The table below lists the density of states near the Fermi level and Fermi velocity of 6 crystals that contain mercury, calculated with LDA in Quantum ESPRESSO. I should mention that the geometries were relaxed with rev-vdW-DF2 before these calculations were done.

| crystal | DOS within 0.2 eV of the Fermi level (states/eV per atom) | mean Fermi velocity (×10⁵ m/s) |
|---|---|---|
| HgSnPN (P-6m2) | 0.705 | 3.66 |
| HgSe (Cmcm) | 0.502 | 5.82 |
| Hg2SeS (Amm2) | 0.396 | 6.42 |
| HgPbS2 (Amm2) | 0.366 | 3.94 |
| HgS (Cmcm) | 0.364 | 6.81 |
| HgSnS2 (P4mm) | 0.199 | 8.58 |

Of all the crystals here, HgSnS2 has the highest Fermi velocity (8.58 ×10⁵ m/s), while HgSnPN has the lowest (3.66 ×10⁵ m/s). Looking down the columns, the crystals with the higher density of states near the Fermi level usually have the lower Fermi velocity. HgSe and HgPbS2 go against this. The density of states near the Fermi level of HgSe is higher (0.502 states/eV per atom against 0.366 states/eV per atom), but its Fermi velocity is higher than that of HgPbS2 (5.82 ×10⁵ m/s against 3.94 ×10⁵ m/s). With densities of states near the Fermi level of 0.366 states/eV per atom and 0.364 states/eV per atom, HgPbS2 and HgS hardly differ in this respect. In Fermi velocity, though, they are clearly apart: 3.94 ×10⁵ m/s for HgPbS2 and 6.81 ×10⁵ m/s for HgS.